Mean nearest-neighbour distance, bulk modulus and elastic constant C13 in a set of crystals that contain molybdenum

Using UPET with PET-OMat-S, we calculated the mean nearest-neighbour distance, bulk modulus and elastic constant C13 for 12 crystals that contain molybdenum. The table shows what came out.

```
crystal    structure  mean nearest-neighbour distance (Å)  bulk modulus (GPa)  C13 (GPa)
MoSiC2         P-4m2                                1.935               208.2      174.8
NbCr4MoC6      P-6m2                                2.079               332.6      199.6
ZrTiMoN3        P3m1                                2.174               270.5      247.2
ZrHfMo4N6         R3                                2.203               290.8      216.3
ZrMoN2        P4/mmm                                2.229               272.1      130.4
Ni6MoSi6      P6/mmm                                2.383               193.7      115.2
Ti2Fe8WMo       P3m1                                2.456               145.2       93.5
TiMoSi          P3m1                                2.525               137.7      122.5
MnAlMo          I4mm                                2.527               192.7      137.2
MoSi2         P6_222                                2.560               198.3      126.1
TiMoSe2        P-3m1                                2.585               131.3      127.0
TiV3Mo8        P-4m2                                2.731               194.0      169.8
```

The highest bulk modulus belongs to NbCr4MoC6 (332.6 GPa). The lowest bulk modulus belongs to TiMoSe2 (131.3 GPa). The bulk modulus and the elastic constant C13 mostly rise together here. The tendency does not hold everywhere. Compare Ni6MoSi6 and TiMoSe2: the bulk modulus is 193.7 GPa for Ni6MoSi6 and 131.3 GPa for TiMoSe2, while the elastic constant C13 is 115.2 GPa for Ni6MoSi6 and 127.0 GPa for TiMoSe2, so the elastic constant C13 of Ni6MoSi6 is lower. Compare ZrTiMoN3 and ZrMoN2. Their bulk moduli are close, at 270.5 GPa and 272.1 GPa, while the elastic constant C13 is 247.2 GPa for ZrTiMoN3 and 130.4 GPa for ZrMoN2.